# Density of states near the Fermi level and mean nearest-neighbour distance of films with (110) faces

The workflow computed density of states near the Fermi level and mean nearest-neighbour distance for 8 films with (110) faces. It used PBEsol as the method and VASP as the program. The results are collected in the following table.

```
crystal         crystal structure                     film  DOS within 0.2 eV of the Fermi level (states/eV per atom)  mean nearest-neighbour distance (Å)
HfTaC2(110)                P4/mmm                   11.3 Å                                                       0.31                                 2.19
MgAu(110)                       –   9 Å, Au at the surface                                                       0.33                                 2.78
Al4Cu(110)                   Immm                    9.0 Å                                                       0.40                                 2.68
KHg2(110)                    Imma                    6.5 Å                                                       0.53                                 3.15
Al3Pt2Ir5(110)                  –  11 Å, Pt at the surface                                                       0.55                                 2.54
TiVFe2(110)                P4/mmm                    6.1 Å                                                       0.93                                 2.40
Co(110)                       fcc                    7.4 Å                                                       1.08                                 2.34
Co3IrRu(110)                 I4mm                    7.4 Å                                                       1.42                                 2.39
```

No clear tendency links the density of states near the Fermi level to the mean nearest-neighbour distance in these data. For KHg2(110), the mean nearest-neighbour distance is 3.15 Å. No other crystal in the table reaches this value. At the other end, HfTaC2(110) has the smallest mean nearest-neighbour distance, 2.19 Å.